### A table of Poisson's ratio, minimum optical phonon frequency, formation energy and shear modulus for crystals that contain copper

This table covers 14 crystals that contain copper. For each, it gives the Poisson's ratio, minimum optical phonon frequency, formation energy and shear modulus, calculated with MACE-MPA-0 in MACE.

```
crystal	structure	Poisson's ratio	min. optical phonon at Γ (cm⁻¹)	formation energy (eV/atom)	shear modulus (GPa)
HfCo2Cu	P3m1	0.4061	42.3	0.2671	22.8
VCu3	P6_3/mmc	0.3360	73.9	0.1703	48.3
CuRu5	P-6m2	0.2756	74.5	0.1001	146.9
In2CuAg	Pmm2	0.4032	37.0	0.0997	8.3
CoCu5	P-3m1	0.3314	54.7	0.0516	52.0
Nb6CoCu	Pm-3	0.3288	120.8	0.0121	67.8
Al5Cu	P2/m	0.3774	69.6	-0.0202	22.8
CuPSe	Pnma	0.3485	34.8	-0.1302	18.1
Ni3CuSn2	Immm	0.3475	80.7	-0.1367	40.1
LiYCu4	F-43m	0.3146	103.2	-0.1862	30.9
Zr2CuOs	P4/mmm	0.3481	92.0	-0.3303	52.4
Cs2CuAgO2	C2/m	0.3620	32.7	-0.9612	5.5
Mg3Cu4O7	R3m	0.4067	30.8	-1.4806	24.1
Mg5CuO6	Cmmm	0.2443	168.4	-2.4511	96.8
```

- The highest minimum optical phonon frequency in the table belongs to Mg5CuO6 (168.4 cm⁻¹). The lowest minimum optical phonon frequency belongs to Mg3Cu4O7 (30.8 cm⁻¹).
- In most cases, a higher minimum optical phonon frequency goes with a lower Poisson's ratio.
- Compare HfCo2Cu with Cs2CuAgO2. The minimum optical phonon frequency of HfCo2Cu is higher, at 42.3 cm⁻¹ against 32.7 cm⁻¹. But its Poisson's ratio is higher, at 0.4061 against 0.3620.